Table of lattice parameter a and basal-plane product of resistivity and mean free path for crystals with the rock-salt structure

Lattice parameter a and basal-plane product of resistivity and mean free path of 6 crystals with the rock-salt structure, from PBE calculations in VASP.

```
crystal	a (Å)	basal-plane product of resistivity and mean free path (×10⁻¹⁶ Ω m²)
SnAs	5.805	9.807
ZrN	4.596	6.784
HfN	4.535	6.631
TiN	4.249	6.038
TaC	4.479	7.037
YAs	5.827	68.051
```

Basal-plane product of resistivity and mean free path ranges from 6.038 ×10⁻¹⁶ Ω m² for TiN to 68.051 ×10⁻¹⁶ Ω m² for YAs. Lattice parameter a and basal-plane product of resistivity and mean free path tend to rise together in this table.

Against the trend, ZrN has a larger lattice parameter a than TaC, 4.596 Å against 4.479 Å, while its basal-plane product of resistivity and mean free path of 6.784 ×10⁻¹⁶ Ω m² is smaller than the 7.037 ×10⁻¹⁶ Ω m² of TaC. The lattice parameter a of SnAs (5.805 Å) is close to that of YAs (5.827 Å), while their basal-plane product of resistivity and mean free path differs clearly, 9.807 ×10⁻¹⁶ Ω m² against 68.051 ×10⁻¹⁶ Ω m².